This table gives longitudinal speed of sound, shear modulus and volume per atom for 10 crystals of space group P4/nmm, all values calculated with PBEsol in the unnamed code.

```
crystal	longitudinal speed of sound (km/s)	shear modulus (GPa)	volume per atom (Å³)
NaMgBi	3.0	13.8	28.5
NaZnGe	3.8	20.1	19.9
NaMgSb	3.8	16.3	27.0
NaMgAs	4.6	21.0	22.7
ThSO	5.2	70.2	17.3
NaMgP	5.8	23.2	21.1
TaCrN	6.8	187.3	10.9
TaNbAl6	7.0	110.1	15.6
ZrNbN2	7.9	148.3	11.1
TiNbN2	8.9	177.1	9.9
```

Of the crystals listed, TiNbN2 has the highest longitudinal speed of sound (8.9 km/s) and NaMgBi the lowest longitudinal speed of sound (3.0 km/s). The shear modulus broadly follows the longitudinal speed of sound: crystals whose longitudinal speed of sound is higher mostly have a higher shear modulus.

ZrNbN2 departs from this: its longitudinal speed of sound is higher than that of TaCrN (7.9 km/s against 6.8 km/s), yet its shear modulus is lower (148.3 GPa against 187.3 GPa). For the 3 crystals that contain niobium, the mean longitudinal speed of sound is 7.9 km/s, against 4.7 km/s for the others.